The following data cover 7 crystals of space group C2/m. For each, the table gives the net spin moment per atom, density and volume per atom, calculated with PBEsol in GPAW 26.7.0.

```
crystal     net moment per atom (μB)  density (g/cm³)  volume per atom (Å³)
Fe4Ni                           2.06             8.43                  11.1
FeCo4                           1.78             9.06                  10.7
Co5NiIr2                        1.12            13.27                  11.5
CoCu                            0.78             9.29                  10.9
TiMnSi2Pb2                      0.56             8.29                  19.1
MnPb4Te3S2                      0.50             7.85                  28.1
MnAl2B6                         0.20             3.96                   8.1
```

As a rule, crystals with a higher density also have a larger net spin moment per atom, though the tendency is not strict. Compare Co5NiIr2 with Fe4Ni: the density of Co5NiIr2 is higher (13.27 g/cm³ against 8.43 g/cm³), while its net spin moment per atom is smaller (1.12 μB against 2.06 μB). This runs against the tendency. A mean net spin moment per atom of 0.42 μB is found for the 3 crystals that contain manganese, against 1.44 μB for all other crystals in the table. Although the density of Fe4Ni (8.43 g/cm³) is close to that of TiMnSi2Pb2 (8.29 g/cm³), their net spin moments per atom are well apart, at 2.06 μB and 0.56 μB.